For 12 crystals that contain antimony, the volume per atom and density were computed at the PBEsol level with the unnamed code. The values are given in the table. Values of the mean atomic mass were taken from the formula of each crystal rather than from the calculations.

```
crystal             volume per atom (Å³)  density (g/cm³)  mean atomic mass (u)
La2Pt2BiSb (P-4m2)                  26.4            10.47                   166
SnSb (I-4m2)                        27.7             7.21                   120
Zn3Sb2 (Pn-3m)                      24.3             6.00                    88
Ga2InSbAs2 (Imm2)                   26.3             5.54                    88
Ca2In2SbAs (Pm)                     28.6             4.90                    84
Ni4CuAgSb2 (Pm)                     13.8             9.77                    81
AlGa2InSbAs3 (Cm)                   25.6             5.10                    78
Ga2SbP (F-43m)                      24.2             5.01                    73
Ga3SbP2 (P3m1)                      22.8             4.78                    65
GeSb2S4 (I-4m2)                     22.4             4.70                    63
AlBSbAs (Pc)                        20.4             4.77                    59
B2SbN3 (Cmc2_1)                      9.4             5.44                    31
```

The volume per atom ranged from 9.4 Å³ for B2SbN3 to 28.6 Å³ for Ca2In2SbAs. In general, a higher mean atomic mass went together with a larger volume per atom, although not in every case. The tendency did not hold for Ni4CuAgSb2 compared with Ga3SbP2: with a higher mean atomic mass (81 u against 65 u), Ni4CuAgSb2 had a smaller volume per atom, 13.8 Å³ against 22.8 Å³. The 3 crystals that contain indium had a mean volume per atom of 26.8 Å³, compared with 21.3 Å³ for the others.